### Computed values: maximum shift of a host atom and outward shift of the neighbours of point defects in crystals that contain selenium

Below are 12 point defects in crystals that contain selenium. For each, the maximum shift of a host atom and outward shift of the neighbours were calculated. The calculations used Stillinger-Weber in LAMMPS 22 Jul 2025.

```
crystal,crystal structure,defect,max. shift of a host atom (Å),mean outward shift of neighbours (Å)
Zn3Cd2Se2S3,R3m,"Zn vacancy (site 3 of 3), cell of 29 atoms",0.40,-0.4
CdSe,zinc blende,"Cd-on-Se antisite, cell of 32 atoms",0.16,0.2
Zn2TeSe,R3m,"Te vacancy, cell of 27 atoms",0.14,-0.1
Zn3Te2Se,Cmc2_1,"Te-on-Se antisite, cell of 24 atoms",0.13,0.1
ZnCdSeS,P3m1,"Cd-on-Zn antisite (next to 1 S and 3 Se), cell of 32 atoms",0.10,0.1
Zn3Se2S,P3m1,"S-on-Se antisite (site 1 of 2), cell of 24 atoms",0.09,-0.1
ZnHgSeS,P3m1,"S-on-Se antisite (next to 4 Zn), cell of 32 atoms",0.08,-0.1
Zn3SeS2,R3m,"Zn vacancy (site 5 of 6), cell of 35 atoms",0.07,0.0
Cd5Te2SeS2,R3m,"Se-on-S antisite (site 1 of 2), cell of 30 atoms",0.07,0.1
Cd2SeS,P3m1,"S-on-Se antisite, cell of 36 atoms",0.06,-0.1
Zn5Se4S,R3m,"Se vacancy (site 1 of 4), cell of 29 atoms",0.05,0.0
W2SeS3,–,"Se-on-S antisite (site 3 of 3), sheet, cell of 36 atoms",0.03,0.0
```

The table shows no clear relation between the maximum shift of a host atom and the outward shift of the neighbours. In maximum shift of a host atom, the Zn vacancy in Zn3Cd2Se2S3 leads the table with 0.40 Å. The Se-on-S antisite in W2SeS3 comes last with 0.03 Å.